### Films with (111) faces: density of states near the Fermi level and maximum atomic spin moment

We calculate the density of states near the Fermi level and maximum atomic spin moment of 9 films with (111) faces with PBEsol in GPAW 26.7.0 and collect the values in the table below.

| crystal | crystal structure | film | DOS within 0.2 eV of the Fermi level (states/eV per atom) | max. spin moment of an atom (μB) |
|---|---|---|---|---|
| MgZr6Ti(111) | – | 10 Å, Ti at the surface | 1.48 | 0.1 |
| Fe7Ru2(111) | – | 7 Å, Ru at the surface | 1.39 | 2.4 |
| Fe3Ni(111) | Cu3Au type | 8.1 Å | 1.32 | 2.6 |
| Fe(111) | bcc | 9.7 Å | 1.14 | 2.7 |
| Fe3Ni2Mo3(111) | – | 8 Å, Mo at the surface | 1.12 | 1.5 |
| Co(111) | fcc | 22.0 Å | 1.06 | 1.8 |
| Fe2Mo7(111) | – | 8 Å, Fe at the surface | 0.73 | 2.3 |
| La2MnAl3Ga3(111) | – | 10 Å, Al at the surface | 0.60 | 2.2 |
| Fe2Co3Si4(111) | – | 9 Å, Fe at the surface | 0.37 | 2.6 |

The density of states near the Fermi level and the maximum atomic spin moment show no clear relation in this table.